The table lists the density, density of states near the Fermi level and formation energy of 14 crystals of space group R3m, calculated with PBE in VASP.

```
crystal	density (g/cm³)	DOS within 0.2 eV of the Fermi level (states/eV per atom)	formation energy (eV/atom)
ZrHf4C4O	11.487	0.3	-1.3390
Hf3TiC3N	11.144	0.1	-1.1965
AlAgAu	10.631	0.3	-0.1496
ZnIn3Pt2	10.278	0.4	-0.4248
BaHfBiAs	8.176	0.3	-0.7490
BaHfBiP	7.962	0.4	-0.7807
ZrTi2Nb2N5	6.951	0.4	-1.4309
CoNiSi2Sb2	6.681	0.5	-0.0450
SiGePbC	6.476	0.1	0.5777
PbSb2P2I2	6.217	0.6	0.0945
InBAsN	5.810	0.0	-0.0590
InB4Sb4As	5.732	0.2	0.3364
VGaGeC	5.462	0.6	0.3215
CdSnP2	4.589	0.1	-0.0393
```

In general, the formation energy falls as the density rises, although not in every case. AlAgAu departs from this tendency: its density is higher than that of ZrTi2Nb2N5 (10.631 g/cm³ against 6.951 g/cm³), yet its formation energy is higher (-0.1496 eV/atom against -1.4309 eV/atom). Among the 4 crystals that contain hafnium, the mean formation energy is -1.0163 eV/atom, against -0.0819 eV/atom for all other entries. With PBE, calculated volumes are usually a little too large, so the densities are a little too low.